The following table gives calculated values for the elastic constant C12 and elastic constant C44 of 12 crystals of three elements. All values come from r2SCAN+D3(BJ)-ATM calculations performed in the unnamed plane-wave code.

| crystal | structure | C12 (GPa) | C44 (GPa) |
|---|---|---|---|
| Au2BrF | I4_1md | 13 | 4.1 |
| K2PdC2 | P-3m1 | 20 | 6.2 |
| Ga3Sb2P | I-4m2 | 22 | 49.7 |
| ZnCdSe2 | P-4m2 | 33 | 28.7 |
| MoTeSe | R3m | 38 | 14.9 |
| Al2SbAs | P3m1 | 39 | 33.1 |
| GeSeS | P3m1 | 43 | 8.6 |
| WSeS | P-6m2 | 50 | 14.5 |
| La3Te2S | I4/mmm | 65 | 17.5 |
| LiAlO2 | R-3m | 94 | 73.9 |
| MgSiN2 | P3m1 | 114 | 64.7 |
| Ge3Sn3N8 | R-3m | 115 | 127.6 |

At the upper end of the range of elastic constants C44 stands Ge3Sn3N8 with 127.6 GPa, and at the lower end Au2BrF with 4.1 GPa. A higher elastic constant C44 is usually accompanied by a higher elastic constant C12 in this table. Not every pair follows the trend. Ga3Sb2P, whose elastic constant C44 is higher than that of WSeS (49.7 GPa versus 14.5 GPa), has an elastic constant C12 of 22 GPa, which is lower than the 50 GPa found for WSeS.